Crystals of space group Pnma that contain platinum and their lattice parameter b and lattice parameter a

Below are 6 crystals of space group Pnma that contain platinum. We calculated their lattice parameter b and lattice parameter a with PBE, using SIESTA. The mean atomic mass does not come from the calculations. You can get it from the formula alone.

```
crystal  b (Å)  a (Å)  mean atomic mass (u)
ZrPtSi    3.93  6.648                104.80
PtSi      3.63  5.681                111.58
PtGe      3.76  5.878                133.86
HfPtSi    3.92  6.594                133.89
Pt2Si     3.75  6.482                139.41
YPt       4.55  6.987                141.99
```

Crystals with a larger lattice parameter b tend to have a larger lattice parameter a as well. Not all crystals follow it. PtGe has a larger lattice parameter b than Pt2Si, 3.76 Å versus 3.75 Å. Its lattice parameter a, however, is smaller: 5.878 Å versus 6.482 Å. YPt has the largest lattice parameter a in the table, with 6.987 Å. PtSi has the smallest lattice parameter a, with 5.681 Å.